Minimum direct gap and ionisation energy of films with (101) faces

Here I have collected minimum direct gap and ionisation energy for 6 films with (101) faces. All values were calculated with LDA, using VASP. The crystal structures had been relaxed with PBEsol before these calculations.

| crystal | crystal structure | film | minimum direct gap (eV) | ionisation energy (eV) |
|---|---|---|---|---|
| TeO2(101) | P4_12_12 | 4.1 Å | 2.128 | 6.066 |
| TiO2(101) | P4_2/mnm | 7.4 Å | 1.848 | 6.813 |
| SrCu2S2(101) | I4/mmm | 10.7 Å | 0.627 | 4.720 |
| GaTlTe2(101) | I4/mcm | 10.5 Å | 0.845 | 4.864 |
| ZrO2(101) | P4_2/nmc | 11.8 Å | 3.714 | 7.132 |
| Bi2SeO2(101) | I4/mmm | 3.7 Å | 1.913 | 5.384 |

The ionisation energy is highest for ZrO2(101), with 7.132 eV, and lowest for SrCu2S2(101), with 4.720 eV. Broadly, a higher ionisation energy comes with a larger minimum direct gap in this table, although the pattern is not strict. TiO2(101) and TeO2(101) go against this tendency. TiO2(101) has the higher ionisation energy (6.813 eV against 6.066 eV), yet its minimum direct gap is smaller (1.848 eV against 2.128 eV).